Calculated mean nearest-neighbour distance, work function and surface energy for films that contain germanium

The table lists the mean nearest-neighbour distance, work function and surface energy of 9 films that contain germanium, calculated with PBEsol in Quantum ESPRESSO.

| crystal | crystal structure | film | mean nearest-neighbour distance (Å) | work function (eV) | surface energy (J/m²) |
|---|---|---|---|---|---|
| TiGe2(100) | Fddd | 3.8 Å | 2.52 | 4.062 | 1.649 |
| Si3Ge2C(100) | I-4m2 | 7.2 Å | 2.13 | 4.728 | 1.022 |
| PdPtSiGe(010) | Pmc2_1 | 6.1 Å | 2.42 | 4.356 | 1.767 |
| RuGe2(111) | fluorite | 10.2 Å | 2.50 | 4.550 | 0.844 |
| ZrTiSiGe(010) | P2_1/m | 3.7 Å | 2.55 | 4.020 | 1.939 |
| Si3Ge5C2(11-20) | R3m | 7.2 Å | 2.12 | 4.711 | 0.766 |
| Pd2SiGe(100) | Pmn2_1 | 3.5 Å | 2.33 | 4.737 | 1.356 |
| PtGeSe(100) | Pca2_1 | 12.0 Å | 2.42 | 4.881 | 1.187 |
| HfNiGe2(100) | Pmn2_1 | 5.8 Å | 2.51 | 4.389 | 1.452 |

The surface energy is highest for ZrTiSiGe(010) (1.939 J/m²) and lowest for Si3Ge5C2(11-20) (0.766 J/m²). With some exceptions, the crystals with larger mean nearest-neighbour distances are also those with higher surface energies. Compare RuGe2(111) (mean nearest-neighbour distance 2.50 Å, surface energy 0.844 J/m²) with Pd2SiGe(100) (mean nearest-neighbour distance 2.33 Å, surface energy 1.356 J/m²). The mean nearest-neighbour distance is larger for RuGe2(111), but the surface energy is lower, contrary to the tendency. Compare RuGe2(111) and HfNiGe2(100). Their mean nearest-neighbour distances, 2.50 Å and 2.51 Å, are close, while their surface energies, 0.844 J/m² and 1.452 J/m², differ markedly.